The table lists the volume per atom, formation energy and density of 9 crystals of space group R3m that contain tin, calculated with PET-OMAD-S in UPET. The mean atomic mass is fixed by the formula and is not an output of the calculations.

```
crystal     volume per atom (Å³)  formation energy (eV/atom)  mean atomic mass (u)  density (g/cm³)
Hg4SnTe4Se                26.740                      -0.125                151.04              9.4
Hf3GeSnC3                 17.680                       0.134                 95.36              9.0
Cd4SnTe4Se                26.675                      -0.305                115.77              7.2
GeSn3Te4                  30.099                      -0.233                117.39              6.5
SiSn3C6                   13.060                       1.359                 45.63              5.8
Ge4SnTe2S3                22.900                      -0.213                 76.06              5.5
Ge3Sn                     25.699                       0.046                 84.15              5.4
SiGe6Sn3                  25.926                       0.062                 82.00              5.3
Si6SnC7                   11.098                      -0.039                 26.52              4.0
```

GeSn3Te4 has the largest volume per atom in the table (30.099 Å³) and Si6SnC7 the smallest (11.098 Å³). The mean atomic mass and the volume per atom tend to rise together. Hf3GeSnC3 and SiGe6Sn3 go against this: Hf3GeSnC3 has the higher mean atomic mass (95.36 u against 82.00 u), yet its volume per atom is smaller (17.680 Å³ against 25.926 Å³). The mean volume per atom is 13.946 Å³ over the 3 crystals that contain carbon and 26.340 Å³ over the remainder.